Effective hole mass and band gap for crystals that contain yttrium

Here we look at 13 crystals that contain yttrium. Their effective hole mass and band gap were calculated with RPBE, using SIESTA 5.4.2, and are collected in the table. A relaxation with PBEsol preceded these calculations and provided the crystal structures. Unlike the other columns, the mean atomic mass comes straight from the formula and not from the calculations.

| crystal | structure | hole mass (mₑ) | mean atomic mass (u) | band gap (eV) |
|---|---|---|---|---|
| YAl2GaN4 | P-42m | 1.5 | 34 | 2.018 |
| LaYAl2O6 | I-42m | 1.1 | 38 | 3.770 |
| YNbO4 | P2/c | 1.8 | 41 | 3.376 |
| YSc2InN4 | I-4m2 | 0.3 | 44 | 0.767 |
| Y2Sc2InN5 | R3m | 0.4 | 45 | 0.623 |
| Y2TaNbO8 | P-1 | 1.9 | 48 | 3.508 |
| Y2TaNbO8 | P2 | 1.8 | 48 | 3.552 |
| YGa3In2N6 | P3m1 | 0.4 | 51 | 0.758 |
| Y2ScAlIn4N8 | P3m1 | 0.6 | 51 | 1.052 |
| YTaO4 | P2/c | 1.9 | 56 | 4.037 |
| LaYTa2O8 | C2 | 2.1 | 60 | 4.056 |
| LuYO3 | P-3m1 | 1.2 | 62 | 4.207 |
| LuYTa2O8 | C2 | 1.9 | 63 | 4.083 |

On the whole, a larger effective hole mass goes with a larger band gap in this table. Check Y2TaNbO8 (P-1) and LuYO3 for yourself. Y2TaNbO8 (P-1) has the larger effective hole mass (1.9 mₑ, against 1.2 mₑ for LuYO3), yet its band gap (3.508 eV) is smaller than that of LuYO3 (4.207 eV). A mean effective hole mass of 0.4 mₑ is found for the 4 crystals that contain indium, and one of 1.7 mₑ for the rest.